## A table of formation energy, density of states near the Fermi level and mean nearest-neighbour distance for crystals of space group R3m that contain palladium

For 15 crystals of space group R3m that contain palladium, the formation energy, density of states near the Fermi level and mean nearest-neighbour distance were calculated with PBE, using VASP. The results are gathered in the table below. Not every crystal in this list has necessarily been made, and calculations like these cannot show whether it can be. Some exist only on paper.

| crystal | formation energy (eV/atom) | DOS within 0.2 eV of the Fermi level (states/eV per atom) | mean nearest-neighbour distance (Å) |
|---|---|---|---|
| CoNi2Pd | 0.07 | 1.342 | 2.503 |
| Pd5GePb | −0.16 | 0.600 | 2.577 |
| Pd5SiSn | −0.37 | 0.500 | 2.610 |
| PdPtTe2 | −0.31 | 0.491 | 2.628 |
| Li4Ga2CdPd | −0.41 | 0.324 | 2.632 |
| Cu3Pd3Sn2 | −0.25 | 0.340 | 2.640 |
| GaPd5Pb | −0.29 | 0.500 | 2.652 |
| InPd5Sn | −0.36 | 0.508 | 2.682 |
| Pd5SnPb | −0.26 | 0.554 | 2.685 |
| GaAg3Pd3Sb | −0.13 | 0.350 | 2.730 |
| In3Au2Pd | −0.21 | 0.413 | 2.761 |
| CaZrPd2Sn2 | −0.68 | 0.738 | 2.767 |
| Li4In2CdPd | −0.39 | 0.339 | 2.767 |
| In2Pd | −0.22 | 0.427 | 2.799 |
| In3Pd3Sn2 | −0.24 | 0.393 | 2.819 |

For these crystals the formation energy does not follow the density of states near the Fermi level in any clear way. The formation energy ranges from −0.68 eV/atom for CaZrPd2Sn2 to 0.07 eV/atom for CoNi2Pd.